# Calculated substitution energy, maximum gap near the Fermi level and change in volume per atom in point defects in crystals that contain carbon

Here 7 point defects in crystals that contain carbon are listed with substitution energy, maximum gap near the Fermi level and change in volume per atom. These values were calculated in VASP 6.6.1 with r2SCAN.

```
crystal	crystal structure	defect	substitution energy (eV)	max. gap near the Fermi level (eV)	change in volume (%)
Si5SnC6	P31m	Ge-doped, cell of 36 atoms	1.24	2.81	0.77
GeC	zinc blende	Ga-doped, cell of 32 atoms	0.92	1.90	0.29
TiSi4C5	R3m	Sb-doped, cell of 40 atoms	3.54	1.71	2.38
HfSi4C5	I-4	B-doped, cell of 40 atoms	2.05	1.60	1.13
SiSn5C6	P31m	B-doped, cell of 36 atoms	0.76	1.51	0.82
TiSiC2	P3m1	Al-doped, cell of 36 atoms	1.03	1.24	0.67
Ti2Si3C5	P3m1	Sc-doped, cell of 30 atoms	1.59	0.97	1.39
```

Crystals with a higher substitution energy mostly have a larger change in volume per atom as well. The rule has exceptions. One exception is Al-doped TiSiC2. Its substitution energy of 1.03 eV exceeds the 0.76 eV of B-doped SiSn5C6. Its change in volume per atom, 0.67 %, is nevertheless smaller than the 0.82 % of B-doped SiSn5C6. Defect energies are given for neutral defects. The reference for exchanged atoms is the pure elements.